# Table of densities of states near the Fermi level for crystals of space group P6_3/mmc

Below are the densities of states near the Fermi level of 7 crystals of space group P6_3/mmc. These were computed, not measured. We used revPBE as run in Quantum ESPRESSO. We did not relax the structures here. That had been done earlier with PBEsol. The mean atomic mass was not a result of the calculations. It followed from the formula.

| crystal | DOS within 0.2 eV of the Fermi level (states/eV per atom) | mean atomic mass (u) |
|---|---|---|
| Pd | 2.15 | 106.42 |
| GaGeN2 | 0.35 | 42.59 |
| GaCN2 | 0.15 | 27.44 |
| MoN | 0.38 | 54.98 |
| In | 0.42 | 114.82 |
| Li2AgP | 0.07 | 38.18 |
| Ag | 0.27 | 107.87 |

We saw a tendency in the table. Where the mean atomic mass was higher, the density of states near the Fermi level was mostly higher too. Ag went against this. Its mean atomic mass was higher than that of MoN (107.87 u against 54.98 u). Yet its density of states near the Fermi level was lower: 0.27 states/eV per atom against 0.38 states/eV per atom. By mean atomic mass, Pd and Ag were almost twins, with 106.42 u and 107.87 u. By density of states near the Fermi level they were not, with 2.15 states/eV per atom and 0.27 states/eV per atom.